The table lists the calculated minimum direct gap and volume per atom of 6 crystals of space group Immm, obtained with PBEsol in Quantum ESPRESSO. Mean atomic masses derive from the formulas, not from the calculations.

| crystal | mean atomic mass (u) | minimum direct gap (eV) | volume per atom (Å³) |
|---|---|---|---|
| Ba5Se4S | 103.5 | 1.92 | 34.576 |
| Ca5Se4S | 54.8 | 2.18 | 24.668 |
| Y2Sc2InN5 | 45.3 | 0.60 | 12.741 |
| GaO | 42.9 | 1.82 | 13.413 |
| HfTiSi2O8 | 34.2 | 1.42 | 9.642 |
| AlO | 21.5 | 2.06 | 12.540 |

Crystals with a larger volume per atom generally have a higher mean atomic mass. Although the volume per atom of GaO is larger than that of Y2Sc2InN5 (13.413 Å³ against 12.741 Å³), its mean atomic mass is lower (42.9 u against 45.3 u).